This page collects density and lattice parameter a for 16 crystals of space group I-4m2 that contain carbon. All values come from LDA calculations in VASP.

```json
[
  {"crystal": "WMoC", "density (g/cm³)": 13.5, "a (Å)": 4.2558},
  {"crystal": "Hf4CN", "density (g/cm³)": 13.3, "a (Å)": 4.4465},
  {"crystal": "VWC", "density (g/cm³)": 11.9, "a (Å)": 4.1505},
  {"crystal": "Hf2Ti2CN", "density (g/cm³)": 9.5, "a (Å)": 4.3004},
  {"crystal": "VMoC", "density (g/cm³)": 7.7, "a (Å)": 4.1362},
  {"crystal": "Si2Pb3C", "density (g/cm³)": 7.6, "a (Å)": 4.1226},
  {"crystal": "WSi2C3", "density (g/cm³)": 6.9, "a (Å)": 3.0880},
  {"crystal": "NbVC", "density (g/cm³)": 6.9, "a (Å)": 4.2301},
  {"crystal": "TiNbCN", "density (g/cm³)": 6.9, "a (Å)": 4.3167},
  {"crystal": "TaSi2C3", "density (g/cm³)": 6.6, "a (Å)": 3.1504},
  {"crystal": "GeSn3C2", "density (g/cm³)": 6.6, "a (Å)": 3.2660},
  {"crystal": "Ti4CN", "density (g/cm³)": 4.8, "a (Å)": 4.1312},
  {"crystal": "Si2Ge3C", "density (g/cm³)": 4.5, "a (Å)": 3.6622},
  {"crystal": "Si4GeC5", "density (g/cm³)": 3.9, "a (Å)": 3.1016},
  {"crystal": "TiSi2C3", "density (g/cm³)": 3.5, "a (Å)": 3.1280},
  {"crystal": "SiC", "density (g/cm³)": 3.2, "a (Å)": 2.9477}
]
```

Of all crystals in the table, Hf4CN has the largest lattice parameter a (4.4465 Å) and SiC the smallest (2.9477 Å). In most cases, a higher density goes together with a larger lattice parameter a. The tendency does not hold for WSi2C3 and Si2Ge3C. With 6.9 g/cm³ against 4.5 g/cm³, WSi2C3 has the higher density, yet its lattice parameter a (3.0880 Å) is smaller than that of Si2Ge3C (3.6622 Å). For the 7 crystals that contain silicon, the mean lattice parameter a is 3.3144 Å. For all others it is 4.1370 Å.